Below are the density, mean nearest-neighbour distance and formation energy of 7 crystals of space group Im-3m. They were calculated with PBEsol. The program was VASP 6.6.1. The mean atomic mass is fixed by the composition. It was not calculated.

| crystal | density (g/cm³) | mean atomic mass (u) | mean nearest-neighbour distance (Å) | formation energy (eV/atom) |
|---|---|---|---|---|
| Ta3NbRh12 | 13.65 | 116.92 | 2.719 | -0.60 |
| In7Pd3 | 8.88 | 112.30 | 2.770 | -0.41 |
| Mo3Sb7 | 8.72 | 114.02 | 2.791 | -0.06 |
| Ga7Pd3 | 8.05 | 80.73 | 2.567 | -0.46 |
| Li3GdAg4 | 6.83 | 76.19 | 2.887 | -0.09 |
| Al7Pd3 | 5.12 | 50.81 | 2.551 | -0.57 |
| Sc3Al4Ni | 3.62 | 37.69 | 2.820 | -0.34 |

The table shows a tendency. The formation energy mostly grows with the mean nearest-neighbour distance. Ta3NbRh12 and Ga7Pd3 go against this tendency. The mean nearest-neighbour distance of Ta3NbRh12 is larger, at 2.719 Å against 2.567 Å. Yet its formation energy is lower, at -0.60 eV/atom against -0.46 eV/atom.